All 10 crystals of four elements in the table were calculated in UPET 0.3.1 with PET-MAD-S 1.6, and the density, lattice thermal conductivity at 300 K, volume per atom and formation energy given are the resulting values.

| crystal | structure | density (g/cm³) | lattice thermal conductivity at 300 K (W/(m K)) | volume per atom (Å³) | formation energy (eV/atom) |
|---|---|---|---|---|---|
| ScAl2GaN4 | P-42m | 4.008 | 79.2 | 11.636 | −1.38 |
| Mg2Zn3SeS4 | I-4m2 | 3.506 | 14.5 | 21.403 | −1.23 |
| Zn3Be2SeS4 | I-4m2 | 3.882 | 24.9 | 18.025 | −1.04 |
| Zn3Cd3Se2S4 | P3m1 | 4.837 | 7.0 | 23.444 | −0.85 |
| Al2GaIn2N5 | R3m | 5.569 | 61.7 | 12.623 | −0.73 |
| Cu2ZnSnSe4 | I-4 | 5.614 | 5.5 | 23.182 | −0.48 |
| Al2GaIn2As5 | R3m | 4.824 | 18.7 | 25.057 | −0.46 |
| GaIn2AsP2 | I-4m2 | 4.902 | 21.8 | 24.630 | −0.39 |
| In2CuAgTe4 | I-4 | 5.888 | 3.4 | 32.131 | −0.37 |
| Al2BSbP2 | P3m1 | 3.464 | 62.0 | 19.852 | −0.36 |

Of all the entries, ScAl2GaN4 comes out with the highest lattice thermal conductivity at 300 K (79.2 W/(m K)) and In2CuAgTe4 with the lowest lattice thermal conductivity at 300 K (3.4 W/(m K)). Crystals with a higher lattice thermal conductivity at 300 K mostly show a smaller volume per atom, with some exceptions.

One exception is Al2GaIn2As5 against Cu2ZnSnSe4: Al2GaIn2As5 has the higher lattice thermal conductivity at 300 K (18.7 W/(m K) against 5.5 W/(m K)), yet its volume per atom is larger, at 25.057 Å³ compared with 23.182 Å³. Taking only the 4 crystals that contain aluminium, the mean lattice thermal conductivity at 300 K is 55.4 W/(m K). For the others it is 12.8 W/(m K).